# Change in volume per atom and distance to the site's neighbours for arsenic-doped crystals that contain germanium: calculated values

The table below lists change in volume per atom and distance to the site's neighbours for 9 arsenic-doped crystals that contain germanium, all calculated with MACE-MPA-0 in MACE 0.3.16.

```
crystal	crystal structure	defect	change in volume (%)	mean distance to neighbours (Å)
Mg2Ge	antifluorite	As-doped, cell of 24 atoms	-0.43	2.83
Si5Ge2	Imm2	As-doped, cell of 28 atoms	-0.26	2.44
Si5Ge6Sn	P3m1	As-doped, cell of 48 atoms	-0.05	2.49
Si4Ge3C	P-43m	As-doped, cell of 64 atoms	-0.04	2.45
Si5Ge3SnC3	P3m1	As-doped, cell of 36 atoms	0.01	2.40
Si7Ge3	Cm	As-doped, cell of 30 atoms	0.16	2.47
SiGe3	P-3m1	As-doped, cell of 32 atoms	0.31	2.53
Ni2Pd2SiGe3	Pm	As-doped, cell of 32 atoms	1.11	2.60
Ge7C	P-43m	As-doped, cell of 32 atoms	4.57	2.53
```

In this table, the change in volume per atom and the distance to the site's neighbours show no clear relation to each other.